### Table of mean nearest-neighbour distance and elastic constant C13 across crystals that contain indium

For 18 crystals that contain indium we calculated the mean nearest-neighbour distance and elastic constant C13 with WC, using SIESTA. The results are collected in the table below.

<table>
<tr><th>crystal</th><th>mean nearest-neighbour distance (Å)</th><th>C13 (GPa)</th></tr>
<tr><td>In2BrCl (R-3m)</td><td>3.17</td><td>22.4</td></tr>
<tr><td>InBi (P4/nmm)</td><td>3.13</td><td>31.4</td></tr>
<tr><td>TiIn (P4/mmm)</td><td>2.97</td><td>81.9</td></tr>
<tr><td>Al2In (CdI2 type)</td><td>2.91</td><td>40.6</td></tr>
<tr><td>InSb (wurtzite)</td><td>2.84</td><td>24.7</td></tr>
<tr><td>In2HgTe4 (I-42m)</td><td>2.83</td><td>25.5</td></tr>
<tr><td>AgInTe2 (I-42d)</td><td>2.78</td><td>39.3</td></tr>
<tr><td>InAlSb2 (I-42d)</td><td>2.71</td><td>37.6</td></tr>
<tr><td>In3SbP2 (I-4m2)</td><td>2.62</td><td>45.2</td></tr>
<tr><td>In2AsP (P3m1)</td><td>2.58</td><td>34.4</td></tr>
<tr><td>In2S3 (R-3c)</td><td>2.57</td><td>52.4</td></tr>
<tr><td>Al2GaInSe6 (R3)</td><td>2.56</td><td>41.5</td></tr>
<tr><td>InP (wurtzite)</td><td>2.56</td><td>35.6</td></tr>
<tr><td>InAgS2 (I-42d)</td><td>2.50</td><td>59.8</td></tr>
<tr><td>GaInP2 (P-4m2)</td><td>2.43</td><td>54.1</td></tr>
<tr><td>YIn2N3 (P-3m1)</td><td>2.37</td><td>94.9</td></tr>
<tr><td>GaInN2 (P-4m2)</td><td>2.03</td><td>124.1</td></tr>
<tr><td>AlInCu2O4 (P-3m1)</td><td>1.90</td><td>108.4</td></tr>
</table>

- The table shows an inverse tendency between elastic constant C13 and mean nearest-neighbour distance. A higher elastic constant C13 mostly comes with a smaller mean nearest-neighbour distance.
- When TiIn and InP are compared, the tendency is reversed: TiIn has the higher elastic constant C13, 81.9 GPa against 35.6 GPa, yet its mean nearest-neighbour distance is larger, 2.97 Å against 2.56 Å.
- Of the crystals listed, GaInN2 has the highest elastic constant C13 (124.1 GPa) and In2BrCl has the lowest elastic constant C13 (22.4 GPa).